Calculated density, formation energy and volume per atom are given for 9 crystals of four elements. The calculations used PBEsol and were run in VASP. Mean atomic masses in the table are derived from the formulae, not from the calculations. Not all of these crystals are known to be obtainable, and calculations of this kind cannot settle this. Some exist only on paper.

\begin{tabular}{lrrrrr}
\hline
crystal & structure & mean atomic mass (u) & density (g/cm³) & formation energy (eV/atom) & volume per atom (Å³) \\
\hline
ZnAl3Pd2Pt2 & Fmm2 & 93.67 & 11.014 & -0.845 & 14.12 \\
Zr2Hf4C5N & Cm & 80.87 & 10.959 & -1.194 & 12.25 \\
Hf2Ti2NbN5 & I4mm & 61.57 & 9.770 & -1.806 & 10.46 \\
LuPb2AsO6 & P4/mmm & 76.03 & 9.443 & -1.645 & 13.37 \\
LaNiPtSi2 & I4mm & 89.77 & 8.746 & -0.918 & 17.04 \\
HfSnSe3S & P1 & 94.36 & 7.073 & -0.756 & 22.15 \\
MgHg2Te2S & Imm2 & 118.79 & 6.471 & -0.435 & 30.48 \\
Mg2TiGeO6 & C2/m & 26.51 & 4.677 & -2.557 & 9.41 \\
Li3NbTeS3 & R3m & 42.19 & 2.458 & -1.001 & 28.50 \\
\hline
\end{tabular}

In general, the formation energy is higher where the volume per atom is larger. The relation is a tendency, not a rule. A counterexample is Li3NbTeS3 against ZnAl3Pd2Pt2: its volume per atom is larger (28.50 Å³ against 14.12 Å³), but its formation energy of −1.001 eV/atom is lower than the −0.845 eV/atom of ZnAl3Pd2Pt2. The 3 crystals that contain sulfur have a mean volume per atom of 27.04 Å³. For the others the mean is 12.78 Å³.